Each of the 15 films that contain oxygen in this table has its minimum direct gap and electron affinity from an LDA calculation run in VASP. The atomic positions and cell shapes were taken from PBEsol relaxations done beforehand.

| crystal | crystal structure | film | minimum direct gap (eV) | electron affinity (eV) |
|---|---|---|---|---|
| SnO2(100) | rutile | 11.9 Å | 1.484 | 6.9 |
| Ag2O(111) | Pn-3m | 10.9 Å | 0.393 | 5.0 |
| AlGaO3(11-20) | R-3 | 7.3 Å | 2.292 | 5.1 |
| AlPO4(001) | P2_1 | 4.5 Å | 5.550 | 3.0 |
| TaInO4(001) | P2/c | 5.2 Å | 2.721 | 4.5 |
| TiO2(101) | P4_2/mnm | 9.9 Å | 2.051 | 5.0 |
| MgTa2O6(100) | P4_2/mnm | 4.7 Å | 3.357 | 5.1 |
| Cd2SnO4(010) | Pbam | 10.0 Å | 0.662 | 5.6 |
| SiO2(001) | P4_12_12 | 5.3 Å | 3.339 | 4.7 |
| MgZnO2(10-10) | R-3m | 5.2 Å | 0.640 | 3.7 |
| HfO2(001) | – | 10 Å, O at the surface | 3.570 | 4.1 |
| NaScO2(11-20) | R-3m | 9.4 Å | 3.127 | 1.8 |
| TaVO5(010) | P2_1/m | 5.6 Å | 2.191 | 5.2 |
| SrO(110) | rock salt | 3.6 Å | 1.935 | 1.6 |
| Y2TeO2(100) | I4/mmm | 3.9 Å | 1.180 | 3.5 |

Across the table, minimum direct gaps run from 0.393 eV for Ag2O(111) to 5.550 eV for AlPO4(001). There is no obvious trend linking minimum direct gap to electron affinity among these crystals.